Films that contain tantalum: density of states near the Fermi level and work function

For 17 films that contain tantalum, the density of states near the Fermi level and work function given here were calculated with LDA, using SIESTA. The crystal structures had been relaxed with PBEsol before these calculations were performed.

| crystal | crystal structure | film | DOS within 0.2 eV of the Fermi level (states/eV per atom) | work function (eV) |
|---|---|---|---|---|
| TaC(110) | rock salt | 7.9 Å | 0.435 | 4.1 |
| TaGaAs(001) | C2 | 4.5 Å | 0.486 | 4.1 |
| Ta2V(001) | Fmmm | 13.3 Å | 1.311 | 4.6 |
| Ta2N(110) | I4_1/amd | 7.7 Å | 0.742 | 3.4 |
| ZrTa2Ga9(100) | C2/m | 20.7 Å | 0.345 | 4.3 |
| HfTaN2(11-20) | P-6m2 | 9.0 Å | 0.482 | 3.9 |
| Ti2Ta3W5(100) | – | 8 Å, Ti at the surface | 1.175 | 3.2 |
| ZrTaIr2Si2(100) | Pmn2_1 | 7.7 Å | 0.679 | 4.5 |
| TiTaC2(10-10) | R-3m | 4.5 Å | 0.718 | 4.2 |
| Ta5NbN6(10-10) | P-62m | 13.5 Å | 0.398 | 4.7 |
| ZrTa2C3(001) | I4/mmm | 13.5 Å | 0.338 | 3.8 |
| TiTaRu2(100) | Pmma | 6.6 Å | 0.782 | 4.6 |
| TaNbN2(11-20) | P-6m2 | 4.4 Å | 0.749 | 3.9 |
| TaNbN(100) | P4/nmm | 4.7 Å | 0.808 | 3.6 |
| Ta2WMo2(010) | Fmmm | 6.8 Å | 0.993 | 4.7 |
| Ta3CN2(010) | Amm2 | 4.6 Å | 1.058 | 4.4 |
| Ta2C(10-10) | CdI2 type | 10.7 Å | 0.646 | 3.4 |

No consistent relation between the work function and the density of states near the Fermi level can be seen in these data.